A look at defect formation energy, maximum shift of a host atom and density of states near the Fermi level across point defects in crystals that contain palladium

This table lists defect formation energy, maximum shift of a host atom and density of states near the Fermi level for 6 point defects in crystals that contain palladium, all calculated with PBEsol in the unnamed code.

| crystal | crystal structure | defect | defect formation energy (eV) | max. shift of a host atom (Å) | DOS within 0.4 eV of the Fermi level (states/eV per atom) |
|---|---|---|---|---|---|
| PdPt5Si5Ge | P4mm | Pt vacancy (site 5 of 5), cell of 47 atoms | 2.237 | 0.21 | 0.208 |
| PdPt7Si7Ge | Pm | Pt vacancy (site 5 of 7), cell of 31 atoms | 1.766 | 0.41 | 0.251 |
| Co2PdPtSi4 | Pm | Co vacancy (next to 2 Co, 2 Pt and 6 Si), cell of 31 atoms | 2.176 | 0.18 | 0.317 |
| Cu4Pd | I4/m | B interstitial, cell of 31 atoms | 1.253 | 0.13 | 0.329 |
| TlPd3 | I4/mmm | Tl-on-Pd antisite (site 3 of 3), cell of 32 atoms | 1.341 | 0.14 | 0.386 |
| La3Pd4 | R-3 | O interstitial, cell of 29 atoms | -3.551 | 0.23 | 0.538 |

The Pt vacancy in PdPt5Si5Ge has the highest defect formation energy here, 2.237 eV. At the other end is the O interstitial in La3Pd4, with -3.551 eV. Crystals with a higher density of states near the Fermi level mostly have a lower defect formation energy. The Co vacancy in Co2PdPtSi4 and the Pt vacancy in PdPt7Si7Ge don't follow the trend. The density of states near the Fermi level of the Co vacancy in Co2PdPtSi4 is 0.317 states/eV per atom, that of the Pt vacancy in PdPt7Si7Ge 0.251 states/eV per atom, yet the Co vacancy in Co2PdPtSi4 has the higher defect formation energy: 2.176 eV against 1.766 eV. The 3 crystals that contain silicon have a mean defect formation energy of 2.060 eV, the rest -0.319 eV.

The defects here are neutral, and their energies are for atoms exchanged with the pure elements.